### Minimum direct gaps of crystals that contain germanium

Below are 9 crystals that contain germanium. Their minimum direct gaps were calculated using mBJ as implemented in VASP 6.6.1. Relaxation of the structures had been done with PBE ahead of these runs. Note on the columns: the mean atomic mass is taken from the formula, not calculated.

| crystal | structure | mean atomic mass (u) | minimum direct gap (eV) |
|---|---|---|---|
| TiGeO4 | Cmmm | 30.7 | 2.44 |
| ZrGeO4 | Cmmm | 38.0 | 2.76 |
| GeS | rock salt | 52.3 | 0.28 |
| Si3Ge | Fmm2 | 39.2 | 1.06 |
| Zr3Ge3N8 | R-3m | 43.1 | 2.51 |
| SiGeO4 | C222_1 | 27.5 | 6.50 |
| GeSe | rock salt | 75.8 | 0.23 |
| GeTe | rock salt | 100.1 | 0.37 |
| Si10GeSn | Cm | 39.3 | 1.02 |

- In most cases a crystal with a higher mean atomic mass has a smaller minimum direct gap.
- Compare Zr3Ge3N8 and Si3Ge: 43.1 u against 39.2 u for the mean atomic mass, but 2.51 eV against 1.06 eV for the minimum direct gap, so the minimum direct gap of Zr3Ge3N8 is larger despite its higher mean atomic mass.
- The mean minimum direct gap is 3.90 eV for the 3 crystals that contain oxygen and 0.91 eV for the others.
- The minimum direct gap ranges from 0.23 eV for GeSe to 6.50 eV for SiGeO4.
- Down the group the minimum direct gap goes up and down: GeS 0.28 eV, GeSe 0.23 eV, GeTe 0.37 eV.